**Defect formation energy, outward shift of the neighbours and maximum shift of a host atom for a set of point defects in crystals that contain selenium**

The table lists 7 point defects in crystals that contain selenium together with their defect formation energy, outward shift of the neighbours and maximum shift of a host atom, calculated with PBEsol in the unnamed code.

```
crystal     crystal structure                                                                                  defect  defect formation energy (eV)  mean outward shift of neighbours (Å)  max. shift of a host atom (Å)
ZnBeTeSe                 Pmm2                                                     Be-on-Te antisite, cell of 32 atoms                          4.07                                  −0.2                            0.7
Pb2TeSe                  C2/m                                              Se vacancy (site 2 of 2), cell of 35 atoms                          2.30                                   0.0                            0.1
Cr3Se4                    P-1                                       Se-on-Cr antisite (site 2 of 2), cell of 28 atoms                          3.04                                   0.2                            0.6
MgZnSe2                    Cm  Se vacancy (next to 4 Zn), +0.8% biaxial strain in the (10-10) plane, cell of 31 atoms                          3.55                                  −0.1                            0.8
SnPb4TeSe4                 Cm                                              Pb vacancy (site 4 of 4), cell of 29 atoms                          1.71                                   0.1                            0.2
Lu4Se3S                 Pm-3m                                                      S-on-Se antisite, cell of 32 atoms                         −0.78                                  −0.1                            0.1
CdSn3Se4                 R-3m                                       Se-on-Sn antisite (site 2 of 2), cell of 32 atoms                          1.72                                   0.0                            0.3
```

With respect to the defect formation energy, the extremes are the Be-on-Te antisite in ZnBeTeSe at 4.07 eV and the S-on-Se antisite in Lu4Se3S at −0.78 eV. The defect formation energy and the maximum shift of a host atom tend to rise together across the table. An exception is the Se vacancy in Pb2TeSe compared with the Pb vacancy in SnPb4TeSe4. Although the Se vacancy in Pb2TeSe has the higher defect formation energy, 2.30 eV against 1.71 eV, its maximum shift of a host atom of 0.1 Å is smaller than the 0.2 Å of the Pb vacancy in SnPb4TeSe4.

The defect energies are for neutral defects, with atoms exchanged with the pure elements.